### A survey of crystals of space group F-43m: computed elastic constant C11, Fermi velocity, density and elastic constant C12

The table below collects the elastic constant C11, Fermi velocity, density and elastic constant C12 of 12 crystals of space group F-43m, all of which were calculated at the PBEsol level with the unnamed plane-wave code.

| crystal | C11 (GPa) | mean Fermi velocity (×10⁵ m/s) | density (g/cm³) | C12 (GPa) |
|---|---|---|---|---|
| TiAlCuW | 193.0 | 2.206 | 9.276 | 150.05 |
| AlCu2Mo | 178.4 | 2.370 | 7.836 | 154.14 |
| TiAlWMo | 221.2 | 2.516 | 9.634 | 197.37 |
| TiAlCuPt | 194.9 | 2.636 | 9.815 | 171.89 |
| TaAlWMo | 234.2 | 3.618 | 12.831 | 220.95 |
| MnFePdSi | 269.1 | 4.203 | 8.309 | 183.88 |
| TaAgPtRu | 246.8 | 4.719 | 15.694 | 247.32 |
| TiTaRuW | 387.3 | 4.725 | 13.959 | 177.79 |
| NbWMo2 | 470.6 | 7.287 | 12.255 | 164.63 |
| TaW2Mo | 490.9 | 7.617 | 16.750 | 182.34 |
| Li2CdAg | 51.8 | 9.282 | 5.770 | 47.09 |
| LiZnAuSn | 76.5 | 10.555 | 9.391 | 79.04 |

Taken together, the entries show the density growing with the elastic constant C11 in most cases, so that a higher elastic constant C11 mostly goes with a higher density. One pair that goes against it is MnFePdSi and TiAlCuPt. Although MnFePdSi has the higher elastic constant C11, 269.1 GPa compared with 194.9 GPa, its density of 8.309 g/cm³ is lower than the 9.815 g/cm³ of TiAlCuPt.

Averaged over the 4 crystals that contain tantalum, the density is 14.809 g/cm³, while the other crystals average 9.036 g/cm³. The highest density in the set belongs to TaW2Mo (16.750 g/cm³), and the lowest to Li2CdAg (5.770 g/cm³).